A table of maximum atomic spin moment and lattice parameter a for crystals of space group Imma that contain oxygen

Here we look at 12 crystals of space group Imma that contain oxygen. Their maximum atomic spin moment and lattice parameter a, as listed below, are results of calculations with PBE+U, performed in VASP 6.6.1. We should point out that the mean atomic mass is simply obtained from the formula and was not calculated.

| crystal | mean atomic mass (u) | max. spin moment of an atom (μB) | a (Å) |
|---|---|---|---|
| Ta2Fe2O6F | 53.51 | 3.8 | 7.14 |
| Y2CoOsO7 | 49.00 | 3.0 | 7.12 |
| NaCrRhO4 | 34.56 | 2.9 | 6.14 |
| LiVBiO4 | 47.27 | 1.1 | 6.14 |
| NaLiMn2O4 | 25.48 | 4.3 | 6.12 |
| VCoRhO4 | 39.54 | 2.7 | 6.03 |
| MnZnInO4 | 42.73 | 3.9 | 6.00 |
| VFeAgO4 | 39.81 | 3.8 | 5.99 |
| MgMnZnO4 | 29.80 | 3.2 | 5.92 |
| Li2CrNiO4 | 23.57 | 2.6 | 5.85 |
| LiCoPtO4 | 46.42 | 0.0 | 5.74 |
| LiMnNiO4 | 26.37 | 3.1 | 5.72 |

Of the crystals in the table, NaLiMn2O4 has the largest maximum atomic spin moment, 4.3 μB, and LiCoPtO4 has the smallest, 0.0 μB. We find no clear connection between maximum atomic spin moment and lattice parameter a among these crystals. Averaged over the 3 crystals that contain cobalt, the maximum atomic spin moment comes to 1.9 μB, compared with 3.2 μB for the others.